**Crystals that contain zinc compared by band gaps**

Computed with mBJ (VASP 6.6.1): band gaps for 10 crystals that contain zinc. Geometries come from an earlier relaxation with r2SCAN. The mean atomic mass column is taken from the formula, not calculated.

| crystal | structure | mean atomic mass (u) | band gap (eV) |
|---|---|---|---|
| Na4MgZnSi2O8 | P1 | 22.9 | 6.4 |
| MgZnAl4O8 | F-43m | 23.3 | 6.3 |
| Ca5ZnO6 | P2/m | 30.1 | 5.4 |
| MgZnO2 | Pmm2 | 30.4 | 3.3 |
| CdZnS2 | P-4m2 | 60.5 | 3.0 |
| Zn3As2 | P4_2/nmc | 69.2 | 0.7 |
| Zn3TeSe2 | P6_3mc | 80.3 | 1.9 |
| Mg3ZnTe4 | Cmmm | 81.1 | 0.8 |
| Mg4ZnCdTe6 | Cm | 86.7 | 2.8 |
| ZnHgSe2 | Pmn2_1 | 106.0 | 1.1 |

Crystals with a higher mean atomic mass mostly have a smaller band gap. Mg4ZnCdTe6 and Zn3As2 go against this: Mg4ZnCdTe6 has the higher mean atomic mass (86.7 u vs 69.2 u), yet its band gap is larger (2.8 eV vs 0.7 eV). The 4 crystals that contain oxygen have a mean band gap of 5.3 eV, the others 1.7 eV.